# Crystals of space group P-3m1: density, mean nearest-neighbour distance and formation energy

The table lists 17 crystals of space group P-3m1. For each one it gives the density, mean nearest-neighbour distance and formation energy. All values were calculated with r2SCAN in VASP.

| crystal | density (g/cm³) | mean nearest-neighbour distance (Å) | formation energy (eV/atom) |
|---|---|---|---|
| Mg2ZnS3 | 3.4 | 2.57 | -1.335 |
| HgPb2Te3 | 8.4 | 3.18 | -0.320 |
| Ta2MoC3 | 12.5 | 2.21 | -0.440 |
| Sc9InSn2B3 | 4.3 | 2.52 | -0.641 |
| Mg3Se2S | 3.7 | 2.68 | -1.524 |
| Al3Ru2 | 6.1 | 2.49 | -0.497 |
| In2Cu9Sn | 9.1 | 2.69 | 0.035 |
| AlIn2Ni3 | 8.5 | 2.58 | -0.253 |
| Ca3P2 | 2.3 | 2.88 | -1.306 |
| Sc2GaInSe6 | 4.8 | 2.66 | -1.059 |
| Ga3Te2S | 6.1 | 2.79 | -0.242 |
| HgPt2S3 | 9.8 | 2.44 | -0.448 |
| In4CoCu7 | 9.2 | 2.62 | 0.092 |
| NaCu4S4 | 4.5 | 2.29 | -0.498 |
| Ti3AsO2 | 5.8 | 2.23 | -1.868 |
| ScAlInN3 | 5.9 | 2.18 | -1.105 |
| Al2PtIr | 13.1 | 2.59 | -1.008 |

Crystals with a higher formation energy tend to have a higher density as well. Take Ga3Te2S and Al2PtIr. The formation energy of Ga3Te2S is higher (-0.242 eV/atom vs. -1.008 eV/atom), but its density is lower (6.1 g/cm³ vs. 13.1 g/cm³). This goes against the trend.

Ti3AsO2 has the lowest formation energy of all entries. In4CoCu7 has the highest formation energy. Take the 3 crystals that contain copper. On average, their formation energy is -0.124 eV/atom. The other crystals average -0.860 eV/atom.